Calculated volumes per atom of 11 crystals that contain zinc. Method MACE-MPA-0, program MACE. The mean atomic mass is not calculated but taken from the formula.

| crystal | structure | mean atomic mass (u) | volume per atom (Å³) |
|---|---|---|---|
| ZnGeO3 | R32 | 37.20 | 10.24 |
| MgZn2CdO4 | Ima2 | 41.43 | 14.10 |
| La2HfZnO6 | Fm-3m | 61.77 | 13.35 |
| YZnNi4 | Cmmm | 64.84 | 14.14 |
| Mg3Zn2CdSe6 | P3m1 | 65.83 | 26.51 |
| MgZn3Se4 | Pm | 67.04 | 24.63 |
| Zn5CdSe4S2 | R3 | 68.28 | 23.52 |
| ZnSe | NiAs type | 72.18 | 19.37 |
| MgZnCd2Hg2Te6 | C2 | 123.44 | 35.32 |
| TiZnPt2 | Heusler | 125.85 | 15.28 |
| ZnCd2Hg3Te6 | P1 | 138.13 | 35.58 |

- Of all entries, ZnCd2Hg3Te6 has the largest volume per atom and ZnGeO3 the smallest volume per atom, with 35.58 Å³ and 10.24 Å³.
- Where volume per atom is larger, mean atomic mass is mostly higher as well.
- An exception is Mg3Zn2CdSe6: its volume per atom is larger than that of TiZnPt2 (26.51 Å³ against 15.28 Å³), yet its mean atomic mass is lower (65.83 u against 125.85 u).
- Mean volume per atom: 12.56 Å³ for the 3 crystals that contain oxygen, 24.29 Å³ for the rest.

Some of these crystals exist only on paper, and calculations of this kind cannot tell whether they can be made.